The table lists mean nearest-neighbour distance, maximum atomic spin moment and formation energy for 13 crystals that contain ruthenium. All values were calculated with HSE06 in the unnamed plane-wave code.

```
crystal     structure  mean nearest-neighbour distance (Å)  max. spin moment of an atom (μB)  formation energy (eV/atom)
Fe2RuSn         F-43m                               2.6615                              3.22                      -0.056
NiRuGe         P4/nmm                               2.3988                              1.34                      -0.275
Ba2TlRuO6       Fm-3m                               2.1677                              1.84                      -1.711
Ba2ScRuO6       Fm-3m                               2.1494                              1.82                      -2.581
BaCaInRuO6      F-43m                               2.1320                              1.83                      -1.924
Sr2ScRuO6       Fm-3m                               2.1160                              1.83                      -2.580
Sr2TiRuO6       Fm-3m                               2.1058                              1.30                      -2.573
BaCaGaRuO6      F-43m                               2.1056                              1.79                      -2.020
Ca2ScRuO6       Fm-3m                               2.0939                              1.82                      -2.485
Sr2CaRuO6        I4/m                               2.0676                              1.19                      -2.161
Sr2LiRuO6        I4/m                               2.0233                              0.64                      -1.778
Ca2LiRuO6        I4/m                               1.9808                              0.66                      -1.747
BaCaRuBO6       F-43m                               1.9677                              1.70                      -1.637
```

The mean nearest-neighbour distance follows the maximum atomic spin moment in most cases. A larger maximum atomic spin moment tends to mean a larger mean nearest-neighbour distance. Sr2ScRuO6 goes against this: its maximum atomic spin moment is larger than that of NiRuGe (1.83 μB against 1.34 μB), yet its mean nearest-neighbour distance is smaller (2.1160 Å against 2.3988 Å).